Crystals of two elements: Young's modulus, Poisson's ratio and density

Calculated Young's modulus, Poisson's ratio and density (method EAM, code LAMMPS) are tabulated for 12 crystals of two elements.

| crystal | structure | Young's modulus (GPa) | Poisson's ratio | density (g/cm³) |
|---|---|---|---|---|
| Pd5Pt3 | R-3m | 176 | 0.3857 | 15.818 |
| NiPd3 | Cu3Au type | 145 | 0.3676 | 11.205 |
| Cu6Pt | R-3m | 114 | 0.3621 | 11.274 |
| FeCo3 | Cu3Au type | 137 | 0.3581 | 8.575 |
| NiAg4 | I4/m | 99 | 0.3579 | 10.107 |
| Ag3Mo5 | C2/m | 190 | 0.3294 | 9.968 |
| WMo3 | P4/mmm | 344 | 0.3056 | 12.429 |
| W3Mo4 | R3m | 357 | 0.2977 | 14.012 |
| WMo | P4/nmm | 359 | 0.2947 | 14.683 |
| TiMo2 | I4/mmm | 249 | 0.2942 | 8.254 |
| Ti2Mo5 | C2/m | 249 | 0.2932 | 8.490 |
| W5Mo3 | P2 | 376 | 0.2899 | 15.831 |

The Young's modulus ranges from 99 GPa for NiAg4 to 376 GPa for W5Mo3. Crystals with a higher Poisson's ratio tend to have a lower Young's modulus. Compare Pd5Pt3 and NiAg4: Poisson's ratio 0.3857 and 0.3579, Young's modulus 176 GPa and 99 GPa. Despite the higher Poisson's ratio, Pd5Pt3 has the higher Young's modulus. With almost equal Poisson's ratios, 0.2932 and 0.2899, Ti2Mo5 and W5Mo3 still differ clearly in Young's modulus: 249 GPa against 376 GPa.